**Computed Fermi velocity and density of states near the Fermi level across crystals of four elements**

So far, 12 crystals of four elements have been calculated with PBE in GPAW, and their Fermi velocity and density of states near the Fermi level are listed in the table. Before these calculations, all structures were relaxed with PBEsol.

```
crystal   structure  mean Fermi velocity (×10⁵ m/s)  DOS within 0.2 eV of the Fermi level (states/eV per atom)
AlGaPN          R3m                            5.32                                                        0.2
AlGaSbN        P3m1                            8.14                                                        0.3
InBAsN         Pmm2                            6.61                                                        0.3
AlCuAgPt       Pmmm                            7.05                                                        0.4
NiAgPI          R3m                            3.33                                                        0.5
TiAlAgPd      F-43m                            2.40                                                        0.5
CrCdTeS        P3m1                            3.46                                                        0.6
ScTaAlGa       Pmm2                            3.92                                                        0.6
TiSiSnC        Pmm2                            2.61                                                        0.7
MnFeCoPd       Pmmm                            3.15                                                        0.9
BaGeCO          R3m                            1.50                                                        1.3
CoNiPdPt       Pmmm                            2.87                                                        1.3
```

Taking the 3 crystals that contain nitrogen separately, their mean density of states near the Fermi level is 0.3 states/eV per atom, and that of the others 0.8 states/eV per atom. As a rule, a higher density of states near the Fermi level goes along with a lower Fermi velocity in this table. The trend does not hold for MnFeCoPd and TiAlAgPd. Although MnFeCoPd has the higher density of states near the Fermi level (0.9 states/eV per atom against 0.5 states/eV per atom), its Fermi velocity is higher: 3.15 ×10⁵ m/s against 2.40 ×10⁵ m/s. Some of these crystals exist only on paper, and calculations like these do not tell whether all of them can be made.